A table of crystals that contain gallium: bulk modulus, formation energy, mean nearest-neighbour distance and Young's modulus

For each of 16 crystals that contain gallium, the table gives the bulk modulus, formation energy, mean nearest-neighbour distance and Young's modulus, computed with PET-OMat-S using the UPET code.

```
crystal,structure,bulk modulus (GPa),formation energy (eV/atom),mean nearest-neighbour distance (Å),Young's modulus (GPa)
ScGaInBN4,P2/m,111,-0.5100,1.71,110.80
YAl2GaN4,P-42m,154,-1.0641,1.99,155.42
GaB3P4,Amm2,125,-0.2017,2.03,225.05
MgGaInSnN4,Pm,126,-0.2817,2.04,174.78
AlGa2As2N,Cm,81,-0.3487,2.13,124.56
Cr4GaTlC2,P-6m2,130,0.0150,2.19,202.79
Al5Ga3B2As10,R3m,70,-0.2124,2.36,106.11
Al3Ga3BiAs5,P3m1,56,-0.2803,2.51,81.24
Al5GaSb3As2P,Pm,57,-0.2826,2.53,83.23
Li4Ga4Si3Ge,P-43m,64,-0.1756,2.55,108.71
Ga2AsP,R-3m,77,-0.0189,2.60,80.07
Ga4As3,R-3m,53,-0.0135,2.64,17.24
GaIn7Sb2As6,Pm,45,-0.1953,2.66,60.70
Ga5BiSb4,Cm,41,-0.1001,2.70,65.87
CaGa2Te4,Cccm,23,-0.6870,2.77,32.63
AlGaIn3Sb5,R3m,39,-0.1065,2.77,49.91
```

As a loose trend, the bulk modulus is lower in those crystals whose mean nearest-neighbour distance is larger. The comparison of Cr4GaTlC2 with ScGaInBN4 goes against the trend. With 2.19 Å to 1.71 Å, Cr4GaTlC2 has the larger mean nearest-neighbour distance, but with 130 GPa to 111 GPa, its bulk modulus is the higher of the two.